The table below summarises the density, mean nearest-neighbour distance and formation energy of 14 crystals that contain hafnium. All values were obtained from MACE-MPA-0 calculations performed in MACE.

```json
[
  {"crystal": "BaCaHf2O6 (I4mm)", "density (g/cm³)": 7.208, "mean nearest-neighbour distance (Å)": 2.176, "formation energy (eV/atom)": -3.4785},
  {"crystal": "HfSnO4 (I-4)", "density (g/cm³)": 3.494, "mean nearest-neighbour distance (Å)": 1.943, "formation energy (eV/atom)": -2.4656},
  {"crystal": "Hf3GeO8 (Pm-3m)", "density (g/cm³)": 9.692, "mean nearest-neighbour distance (Å)": 2.142, "formation energy (eV/atom)": -2.9961},
  {"crystal": "HfTiTa2Si8 (Cm)", "density (g/cm³)": 7.547, "mean nearest-neighbour distance (Å)": 2.507, "formation energy (eV/atom)": -0.4669},
  {"crystal": "KHf2BiO6 (Fm-3m)", "density (g/cm³)": 8.301, "mean nearest-neighbour distance (Å)": 2.233, "formation energy (eV/atom)": -2.7122},
  {"crystal": "HfGeN2O (Cc)", "density (g/cm³)": 5.724, "mean nearest-neighbour distance (Å)": 1.848, "formation energy (eV/atom)": -1.3104},
  {"crystal": "Zr4Hf2TiNbO16 (Imm2)", "density (g/cm³)": 6.082, "mean nearest-neighbour distance (Å)": 2.053, "formation energy (eV/atom)": -3.3940},
  {"crystal": "Zr3HfO8 (I4/mmm)", "density (g/cm³)": 7.105, "mean nearest-neighbour distance (Å)": 2.213, "formation energy (eV/atom)": -3.5037},
  {"crystal": "HfTeH2O6 (R-3)", "density (g/cm³)": 7.122, "mean nearest-neighbour distance (Å)": 1.585, "formation energy (eV/atom)": -1.6800},
  {"crystal": "ZrHfSi2 (Pmmm)", "density (g/cm³)": 7.473, "mean nearest-neighbour distance (Å)": 2.717, "formation energy (eV/atom)": -0.5038},
  {"crystal": "Hf3NiSi4 (Pm)", "density (g/cm³)": 9.111, "mean nearest-neighbour distance (Å)": 2.477, "formation energy (eV/atom)": -0.5886},
  {"crystal": "ZrHfO4 (P2/c)", "density (g/cm³)": 6.313, "mean nearest-neighbour distance (Å)": 2.078, "formation energy (eV/atom)": -3.6179},
  {"crystal": "Hf2NiPtSi2 (P2_1/m)", "density (g/cm³)": 11.866, "mean nearest-neighbour distance (Å)": 2.500, "formation energy (eV/atom)": -0.9948},
  {"crystal": "HfSn3O8 (P2/m)", "density (g/cm³)": 7.280, "mean nearest-neighbour distance (Å)": 2.088, "formation energy (eV/atom)": -2.2859}
]
```

Across the table, the density spans from 3.494 g/cm³ in HfSnO4 up to 11.866 g/cm³ in Hf2NiPtSi2. In broad terms, the density tends to be higher where the mean nearest-neighbour distance is larger. Comparing ZrHfSi2 with Hf3GeO8 illustrates a departure from the trend. With a mean nearest-neighbour distance of 2.717 Å against 2.142 Å, ZrHfSi2 might be expected to follow the pattern, yet its density of 7.473 g/cm³ is lower than the 9.692 g/cm³ found for Hf3GeO8.